Below you find the densities of states near the Fermi level for 15 crystals of space group P3m1. The numbers are calculated values. We used LDA (VWN) in FLEUR. The structures used here come from an earlier relaxation with PBE+D3(BJ). Mean atomic mass comes straight from the chemical formula, not from the calculations.

\begin{tabular}{lrr}
\hline
crystal & mean atomic mass (u) & DOS within 0.2 eV of the Fermi level (states/eV per atom) \\
\hline
NbReTeS3 & 83.8 & 0.62 \\
PdTeS & 88.7 & 0.42 \\
TaReTeS3 & 98.5 & 0.96 \\
Al2GePbI2 & 97.9 & 0.30 \\
NbWSe2S2 & 83.1 & 0.46 \\
Pd3TeSe5 & 93.5 & 0.43 \\
Be2BiCl & 65.6 & 0.18 \\
In3Ag7 & 110.0 & 0.33 \\
In2Te3 & 122.5 & 0.38 \\
TiTeSe & 84.8 & 0.44 \\
PtTeS & 118.2 & 0.27 \\
TiSeS & 53.0 & 0.27 \\
HfPd2Te4Se2 & 117.7 & 0.48 \\
TiReSeS3 & 68.2 & 0.64 \\
TiNbSeS3 & 52.7 & 0.52 \\
\hline
\end{tabular}

The highest density of states near the Fermi level belongs to TaReTeS3 (0.96 states/eV per atom). The lowest density of states near the Fermi level belongs to Be2BiCl (0.18 states/eV per atom). In this table, the density of states near the Fermi level and the mean atomic mass show no clear relation. The 3 crystals that contain rhenium have a mean density of states near the Fermi level of 0.74 states/eV per atom. For the others the mean is 0.37 states/eV per atom.